# Results for films that contain iron: mean nearest-neighbour distance and surface energy

We calculated the mean nearest-neighbour distance and surface energy of 14 films that contain iron with PET-OMat-S in UPET. The table reports the results.

| crystal | crystal structure | film | mean nearest-neighbour distance (Å) | surface energy (J/m²) |
|---|---|---|---|---|
| Fe2TeSe(11-20) | R-3m | 7.3 Å | 2.4715 | 0.118 |
| MnFeTe2(11-20) | P-3m1 | 6.1 Å | 2.5771 | 0.537 |
| FeTe2(010) | Pnnm | 9.2 Å | 2.5157 | 0.671 |
| BaFe2As2(101) | I4/mmm | 7.6 Å | 2.5248 | 0.747 |
| Fe2SiGe(100) | P2_1 | 13.7 Å | 2.3336 | 1.523 |
| TaFeSb(110) | half-Heusler | 10.4 Å | 2.5002 | 1.849 |
| CeFe2Si2(101) | I4/mmm | 10.9 Å | 2.3596 | 2.020 |
| FeNi3(100) | Pmmn | 8.0 Å | 2.4612 | 2.064 |
| YFe2B2(100) | I4/mmm | 3.6 Å | 2.0402 | 2.172 |
| ZrFe2Si2(100) | I4/mmm | 5.7 Å | 2.3703 | 2.493 |
| Fe4Ni(110) | I4/m | 13.5 Å | 2.4386 | 2.549 |
| Fe2Co3(001) | I4/mmm | 21.3 Å | 2.4196 | 2.553 |
| Fe5Co2(110) | C2/m | 7.7 Å | 2.4131 | 2.639 |
| FeCoB2(010) | P2_1/m | 9.0 Å | 1.9359 | 3.034 |

Among these crystals, MnFeTe2(11-20) reaches the largest mean nearest-neighbour distance. The crystal with the smallest mean nearest-neighbour distance is FeCoB2(010). On the whole, the crystals with the larger mean nearest-neighbour distance are those with the lower surface energy. Compare Fe4Ni(110) with Fe2SiGe(100). The mean nearest-neighbour distance is 2.4386 Å for Fe4Ni(110) and 2.3336 Å for Fe2SiGe(100). The surface energy, however, is 2.549 J/m² for Fe4Ni(110) and 1.523 J/m² for Fe2SiGe(100), so it is higher for Fe4Ni(110).